**Screening of crystals that contain tin by estimated Vickers hardness, band gap and Debye temperature**

This table brings together the estimated Vickers hardness, band gap and Debye temperature of 13 crystals that contain tin. The numbers come from calculations with PBEsol in the unnamed code.

```
crystal,estimated Vickers hardness (GPa),band gap (eV),elastic Debye temperature (K)
Si5Sn7 (C2),5.18,0.149,291.0
GeSn2C (P-4m2),5.72,0.000,295.2
Ge7Sn (Pmn2_1),5.98,0.000,309.7
SiSn (C2/m),5.73,0.279,318.6
Si5Sn3 (Pmm2),5.52,0.000,337.2
Si3Ge4Sn (P-43m),7.24,0.200,379.9
Ge2SnN4 (P2_1/m),8.23,1.134,438.7
Si9GeSn2 (Cm),7.67,0.197,447.4
Si9Ge2Sn (P31m),8.24,0.195,480.3
SiSnC2 (P3m1),17.71,1.581,649.9
Ge2SnN4 (Imma),20.88,0.725,663.8
Si3Ge4SnC8 (Fmm2),22.77,1.513,776.6
SnC7 (P-43m),30.85,1.317,1024.3
```

The Debye temperature spans from 291.0 K for Si5Sn7 up to 1024.3 K for SnC7. Crystals with a higher Debye temperature mostly have a higher estimated Vickers hardness as well, though the trend is not strict. Not every crystal fits, though. Si5Sn3 has a Debye temperature of 337.2 K against 309.7 K for Ge7Sn, but its estimated Vickers hardness, at 5.52 GPa, is lower than the 5.98 GPa of Ge7Sn. The mean Debye temperature is 686.5 K among the 4 crystals that contain carbon and 407.4 K among the rest.